Calculated minimum direct gap and effective hole mass of crystals of space group P6_3mc

The table below lists the minimum direct gap and effective hole mass of 6 crystals of space group P6_3mc, calculated with GLLB-SC in GPAW. Before these calculations, the structures had been relaxed with a different method, r2SCAN+D3(BJ). The mean atomic mass column needs no calculation of the crystal. The formula fixes it.

```
crystal  minimum direct gap (eV)  mean atomic mass (u)  hole mass (mₑ)
SnS2                         2.7                 60.94            1.61
Ga2SeS                       2.3                 62.62            0.44
GaSe                         1.7                 74.35            0.32
HfS2                         3.0                 80.87            0.89
Ga2TeSe                      1.1                 86.50            0.29
PbI2                         3.8                153.67            1.09
```

Start with the extremes: the effective hole mass is largest for SnS2, at 1.61 mₑ, and smallest for Ga2TeSe, at 0.29 mₑ. Where the effective hole mass is larger, the minimum direct gap is usually larger too. Not every pair follows this. For SnS2 and HfS2 the effective hole mass is 1.61 mₑ and 0.89 mₑ, and the minimum direct gap is 2.7 eV and 3.0 eV, so SnS2 has the larger effective hole mass but the smaller minimum direct gap. Averaged over the 3 crystals that contain selenium, the effective hole mass is 0.35 mₑ. The remaining crystals average 1.20 mₑ.